The table below lists the change in volume per atom, distance to the site's neighbours, substitution energy and density of states near the Fermi level I have calculated so far for 9 fluorine-doped crystals that contain nitrogen, using r2SCAN in the unnamed plane-wave code.

| crystal | crystal structure | defect | change in volume (%) | mean distance to neighbours (Å) | substitution energy (eV) | DOS within 0.4 eV of the Fermi level (states/eV per atom) |
|---|---|---|---|---|---|---|
| Zr3CN | R3c | F-doped, cell of 30 atoms | 0.2 | 2.4005 | -2.7 | 0.533 |
| Ti2BrN | P-6m2 | F-doped, −1% biaxial strain in the (0001) plane, cell of 36 atoms | 0.6 | 2.3172 | -0.2 | 0.535 |
| TiN | I4/mmm | F-doped, +0.75% biaxial strain in the (001) plane, cell of 32 atoms | 0.7 | 2.3110 | -0.5 | 0.400 |
| Zr6CN3 | R3 | F-doped, cell of 30 atoms | 0.8 | 2.4019 | -0.6 | 0.474 |
| Ti3CN2 | C2/m | F-doped, cell of 36 atoms | 1.3 | 2.3188 | -0.8 | 0.346 |
| TiMo7N8 | P3m1 | F-doped, cell of 32 atoms | 1.6 | 2.3729 | -0.4 | 0.385 |
| Zr4Hf3N7 | C2/m | F-doped, cell of 28 atoms | 1.0 | 2.4472 | 0.5 | 0.310 |
| Ti6CN5 | C2/m | F-doped, cell of 24 atoms | 1.7 | 2.2926 | -0.2 | 0.406 |
| Ti2N | I4_1/amd | F-doped, cell of 30 atoms | 0.4 | 2.1556 | 1.1 | 0.516 |

- Among these results, F-doped Zr3CN has the smallest change in volume per atom (0.2 %) and F-doped Ti6CN5 the largest change in volume per atom (1.7 %).
- Broadly, a crystal with a larger change in volume per atom has a lower density of states near the Fermi level in these results.
- The trend fails for F-doped Ti6CN5 and F-doped Zr4Hf3N7. F-doped Ti6CN5 leads in change in volume per atom, 1.7 % to 1.0 %, and yet its density of states near the Fermi level of 0.406 states/eV per atom is higher than the 0.310 states/eV per atom of F-doped Zr4Hf3N7.

I treat the defects as neutral, with energies for atoms exchanged with the pure elements.